### Results for crystals that contain iridium: Fermi velocities

The following 7 crystals that contain iridium were calculated with PBEsol in CP2K. The table gives their Fermi velocities. Geometries come from a prior relaxation with r2SCAN. Unlike the other columns, the mean atomic mass follows from the formula alone.

```
crystal           mean Fermi velocity (×10⁵ m/s)  mean atomic mass (u)
IrRuSi2 (P4/mmm)                             3.5                    87
TiVIrMo (F-43m)                              3.2                    97
ZrTiIrMo (F-43m)                             3.6                   107
AlGaIr2 (P4/mmm)                             3.5                   120
TiTaIrMo (F-43m)                             4.8                   129
TiIrWMo (F-43m)                              3.7                   130
TaCoIrRu (Pmmm)                              3.8                   133
```

Of the crystals in the table, TiTaIrMo has the highest Fermi velocity, at 4.8 ×10⁵ m/s, and TiVIrMo has the lowest Fermi velocity, at 3.2 ×10⁵ m/s. The mean atomic mass mostly increases along with the Fermi velocity, with some exceptions. The tendency does not hold for IrRuSi2 and TiVIrMo. Although IrRuSi2 has a higher Fermi velocity (3.5 ×10⁵ m/s against 3.2 ×10⁵ m/s), its mean atomic mass is lower (87 u against 97 u).